Table of formation energy, elastic constant C11 and Grüneisen parameter for crystals of two elements

The following 12 crystals of two elements were calculated with PBEsol. The program was VASP 6.6.1. The table shows their formation energy, elastic constant C11 and Grüneisen parameter.

```
crystal,structure,formation energy (eV/atom),C11 (GPa),Grüneisen parameter at 300 K
K3P,P6_3/mmc,-0.22,26.5,1.397
NaPb3,Cu3Au type,-0.13,50.8,1.910
CdTe,zinc blende,-0.38,52.7,0.557
Ge5Sn,I-4m2,0.03,115.3,0.643
LaCu2,P6/mmm,-0.17,118.5,1.101
Al3Cu,Cu3Au type,-0.04,177.8,2.432
ScAu4,I4/m,-0.59,202.8,2.629
ScNi2,cubic Laves,-0.53,224.6,1.728
PtSb2,Pa-3,-0.50,235.6,1.637
Al3Pt2,P-3m1,-1.00,265.5,1.902
AlRu,NiAs type,-0.35,283.9,2.225
ZrO2,P4_2/nmc,-3.54,372.7,2.017
```

Crystals with a higher formation energy tend to have a lower elastic constant C11. The rule is not strict. Not every pair follows this. AlRu has a formation energy of -0.35 eV/atom, and ScAu4 one of -0.59 eV/atom. The elastic constant C11 of AlRu is higher, however, at 283.9 GPa compared with 202.8 GPa. At the top of the range lies ZrO2, with an elastic constant C11 of 372.7 GPa. At the bottom lies K3P, with 26.5 GPa.